Below are 13 crystals of space group C2/m with their bulk modulus and shear modulus. All values are calculated: PET-OMat-S, run in UPET 0.3.1.

```
crystal     bulk modulus (GPa)  shear modulus (GPa)
HfWO5                      190                70.08
Mn2Fe3                     175                75.12
NiRuSi4                    158                55.49
V2Cd2O7                     81                24.60
NaFeS2O8                    38                27.05
Rh5Ru                      253               150.48
Co2Cu4Ag                   140                48.96
FeCo3Ni3Pt                 203                92.65
La2MnSnO6                  126                45.49
Cu3AuSn4                    76                30.60
NiPtRu2                    261               122.02
Zr3Hf2N5                   242               132.18
MnRu3O8                    193                90.81
```

Of all entries, NiPtRu2 has the highest bulk modulus (261 GPa) and NaFeS2O8 the lowest (38 GPa). Where the bulk modulus is higher, the shear modulus is mostly higher as well.

HfWO5 and Mn2Fe3 go against this. HfWO5 has the higher bulk modulus (190 GPa against 175 GPa), yet its shear modulus is lower: 70.08 GPa against 75.12 GPa. The 4 crystals that contain ruthenium have a mean bulk modulus of 216 GPa. The others average 141 GPa.